## Table of volume per atom, formation energy and density for crystals that contain silicon

All values in the table were calculated with WC in Quantum ESPRESSO and give the volume per atom, formation energy and density of 7 crystals that contain silicon.

<table>
<tr><th>crystal</th><th>structure</th><th>volume per atom (Å³)</th><th>formation energy (eV/atom)</th><th>density (g/cm³)</th></tr>
<tr><td>TiSiC2</td><td>R3m</td><td>11.639</td><td>-0.108</td><td>3.566</td></tr>
<tr><td>NbWSiC</td><td>P3m1</td><td>13.105</td><td>-0.191</td><td>10.037</td></tr>
<tr><td>CoSi</td><td>P2_13</td><td>10.585</td><td>-0.668</td><td>6.826</td></tr>
<tr><td>TiNbSi2</td><td>Cmmm</td><td>14.986</td><td>-0.483</td><td>5.456</td></tr>
<tr><td>WSi2</td><td>P6/mmm</td><td>13.891</td><td>0.272</td><td>9.563</td></tr>
<tr><td>WSi2</td><td>P6_222</td><td>13.416</td><td>-0.341</td><td>9.902</td></tr>
<tr><td>LaSi2</td><td>P4_132</td><td>21.693</td><td>-0.503</td><td>4.977</td></tr>
</table>

For these crystals, formation energy and density are not clearly related. WSi2 (P6/mmm) has the highest formation energy in the table (0.272 eV/atom), and CoSi has the lowest formation energy (-0.668 eV/atom). The mean formation energy is -0.087 eV/atom for the 3 crystals that contain tungsten and -0.441 eV/atom for the others.